### Table of Fermi velocity and density of states near the Fermi level: crystals of space group R-3m

I used SIESTA 5.4.2 with LDA to calculate the Fermi velocity and density of states near the Fermi level of the 12 crystals of space group R-3m in this table. Structure relaxation was done earlier, with PBE. Mean atomic mass is taken from the formula and is not an output of the runs.

| crystal | mean Fermi velocity (×10⁵ m/s) | mean atomic mass (u) | DOS within 0.2 eV of the Fermi level (states/eV per atom) |
|---|---|---|---|
| Ni3Sb | 1.667 | 74.5 | 1.62 |
| Co3Ir | 2.719 | 92.3 | 1.49 |
| ScNb | 3.963 | 68.9 | 1.35 |
| Cu3Rh | 4.155 | 73.4 | 0.69 |
| ZrMoN2 | 4.765 | 53.8 | 0.55 |
| AlCuTe2 | 5.616 | 86.4 | 0.46 |
| AlAuTe2 | 7.125 | 119.8 | 0.45 |
| TiVC2 | 4.108 | 30.7 | 0.41 |
| AlAgTe2 | 5.164 | 97.5 | 0.36 |
| TaNbC2 | 7.449 | 74.5 | 0.34 |
| AlInTe2 | 6.958 | 99.3 | 0.18 |
| ZrHfC2 | 5.909 | 73.4 | 0.15 |

As a rule in this table, a higher Fermi velocity goes together with a lower density of states near the Fermi level. One pair that does not fit is ZrMoN2 (Fermi velocity 4.765 ×10⁵ m/s, density of states near the Fermi level 0.55 states/eV per atom) and TiVC2 (Fermi velocity 4.108 ×10⁵ m/s, density of states near the Fermi level 0.41 states/eV per atom). The Fermi velocity of ZrMoN2 is higher, and still its density of states near the Fermi level is higher.

Mean Fermi velocity: 6.216 ×10⁵ m/s for the 4 crystals that contain aluminium, 4.342 ×10⁵ m/s for the others. Going down the group in the series AlCuTe2 5.616 ×10⁵ m/s, AlAgTe2 5.164 ×10⁵ m/s, AlAuTe2 7.125 ×10⁵ m/s, the Fermi velocity neither rises nor falls all the way.